Listed: 10 crystals that contain iridium, with their density, bulk modulus and formation energy from PET-OMat-S calculations in UPET.

```
crystal      structure  density (g/cm³)  bulk modulus (GPa)  formation energy (eV/atom)
V3Ir4W            Imm2            16.08               275.4                       −0.42
Ir2SiGe         Pmn2_1            13.16               190.4                       −0.49
Ni3Cu3Ir2         P2/m            12.61               203.2                        0.08
Pd4Ir2SiGe2         Pm            11.95               160.5                       −0.43
HfCoIrSi2         Cmme            11.10               195.4                       −0.80
Pd3IrSi4            Pm             8.68               159.2                       −0.58
Pd7IrSi6Ge2         Pm             8.44               143.5                       −0.52
Al4Co2NiIr      P4/mmm             8.02               180.3                       −0.68
Ni2IrSi6          Immm             6.28               163.1                       −0.42
Ni2IrRuSi8      P4/mmm             6.12               153.2                       −0.39
```

- The highest bulk modulus belongs to V3Ir4W, at 275.4 GPa. The lowest belongs to Pd7IrSi6Ge2, at 143.5 GPa.
- Crystals with a higher density mostly have a higher bulk modulus as well.
- An exception: the density of Pd4Ir2SiGe2 is higher than that of Al4Co2NiIr (11.95 g/cm³ against 8.02 g/cm³), but its bulk modulus is lower (160.5 GPa against 180.3 GPa).
- Of the crystals, 7 contain silicon. Their mean bulk modulus is 166.5 GPa, against 219.6 GPa for the others.